**Bulk modulus, formation energy and shear modulus for a set of crystals of space group R-3m that contain boron**

The bulk modulus, formation energy and shear modulus in this table were calculated for 11 crystals of space group R-3m that contain boron with PBE. The calculations were run in GPAW.

```
crystal  bulk modulus (GPa)  formation energy (eV/atom)  shear modulus (GPa)
Ta2NbB6                 300                      -0.686               206.31
Zr2TaB6                 261                      -0.920               223.61
LuY2B6                  169                      -0.611               159.48
Y2MgB6                  157                      -0.401               130.05
ZrTaB2                  203                      -0.559               121.91
NbMo2B6                 292                      -0.459               166.54
Nb2MoB6                 290                      -0.591               188.73
TiMo2B6                 281                      -0.579               184.38
ZrTa2B6                 283                      -0.794               214.99
TaNb2B6                 295                      -0.716               209.23
Ti2MoB6                 274                      -0.840               234.44
```

Of all entries, ZrTaB2 has the lowest shear modulus at 121.91 GPa, and Ti2MoB6 the highest at 234.44 GPa. In general, the formation energy tends to be lower where the shear modulus is higher, though not in every case. For TiMo2B6 (shear modulus 184.38 GPa, formation energy -0.579 eV/atom) and LuY2B6 (shear modulus 159.48 GPa, formation energy -0.611 eV/atom), the tendency fails: the higher shear modulus belongs to TiMo2B6, yet its formation energy is higher.